Calculations with PBEsol, carried out in SIESTA 5.4.2, provided the maximum atomic spin moment, Fermi velocity and degree of spin polarisation near the Fermi level of the 8 crystals that contain ruthenium given in the table.

| crystal | structure | max. spin moment of an atom (μB) | mean Fermi velocity (×10⁵ m/s) | degree of spin polarisation (%) |
|---|---|---|---|---|
| AlRuN2 | P-4m2 | 0.43 | 2.6 | 58.24 |
| CuAgRhRu | F-43m | 0.53 | 2.2 | 18.35 |
| AlNi2Ru | Heusler | 0.55 | 1.5 | 49.75 |
| Co2RhRu | Cmmm | 0.91 | 3.5 | 1.20 |
| CoRu | R-3m | 0.93 | 4.0 | 8.20 |
| CoNiPtRu | Pmm2 | 1.10 | 2.7 | 8.97 |
| CoCu2Ru | P3m1 | 1.15 | 3.2 | 18.76 |
| CrRu2Si | Heusler | 2.17 | 1.3 | 96.30 |

In general, a higher Fermi velocity is accompanied by a lower degree of spin polarisation near the Fermi level. One deviation from the trend is found when AlRuN2 is compared with CuAgRhRu: with a higher Fermi velocity (2.6 ×10⁵ m/s against 2.2 ×10⁵ m/s), AlRuN2 nevertheless has a degree of spin polarisation near the Fermi level that is higher (58.24 % against 18.35 %).

The highest Fermi velocity in the table is found for CoRu, at 4.0 ×10⁵ m/s, and the lowest for CrRu2Si, at 1.3 ×10⁵ m/s. The 4 crystals that contain cobalt have a mean Fermi velocity of 3.4 ×10⁵ m/s, whereas the mean for the remaining crystals is 1.9 ×10⁵ m/s.